### Crystals that contain hafnium: density, band gap and effective electron mass

The following table gathers calculated density, band gap and effective electron mass for 6 crystals that contain hafnium. The calculations were performed in VASP at the LAK level. The mean atomic mass requires no calculation, being determined by the composition.

```
crystal,structure,density (g/cm³),band gap (eV),electron mass (mₑ),mean atomic mass (u)
Li8HfO6,R-3,4.12,6.253,1.59,22.0
Hf3SnO8,C222,7.72,4.822,0.65,65.2
HfTiO4,R-3m,7.90,2.047,1.25,48.4
HfSnO4,P-42_1m,8.03,3.470,0.42,60.2
Hf3GeO8,Cmmm,9.71,2.015,0.54,61.3
HfAlAu,half-Heusler,10.75,0.881,0.44,134.1
```

On the whole, crystals with a larger effective electron mass have a lower density, though the tendency is not without exceptions. The tendency does not hold for HfTiO4 and Hf3SnO8. Although the effective electron mass of HfTiO4 is larger (1.25 mₑ as against 0.65 mₑ), its density of 7.90 g/cm³ is higher than the 7.72 g/cm³ of Hf3SnO8.